## Computed electron affinity, ionisation energy and minimum direct gap for films with (001) faces that contain oxygen

For 10 films with (001) faces that contain oxygen, the electron affinity, ionisation energy and minimum direct gap were calculated with SCAN using VASP 6.6.1. The results are tabulated below. The calculations started from structures already relaxed with r2SCAN.

```
crystal        crystal structure    film  electron affinity (eV)  ionisation energy (eV)  minimum direct gap (eV)
Al2Ge2O7(001)               C2/c   4.6 Å                     3.0                     6.9                      3.9
BaO(001)               rock salt   8.2 Å                     0.8                     3.2                      2.5
NaSbO2(001)                 C2/c   8.7 Å                     2.6                     4.8                      2.4
PbO2(001)                 rutile   6.8 Å                     6.8                     7.1                      0.2
Ta2O5(001)                  C2/c   8.0 Å                     5.3                     8.7                      3.4
MgZnO2(001)             I4_1/amd  10.6 Å                     2.7                     4.6                      3.4
BaTeO3(001)               P2_1/m  13.5 Å                     2.3                     5.3                      3.1
NaIO4(001)                I4_1/a  14.7 Å                     6.1                     8.7                      2.6
SiGeO4(001)               P2_1/c   9.4 Å                     4.2                     7.5                      3.3
BiVO4(001)                I4_1/a   8.7 Å                     5.3                     7.5                      2.2
```

Al2Ge2O7(001) came out with the largest minimum direct gap (3.9 eV), while PbO2(001) had the smallest minimum direct gap (0.2 eV). No clear relation between the electron affinity and the minimum direct gap was seen in this table.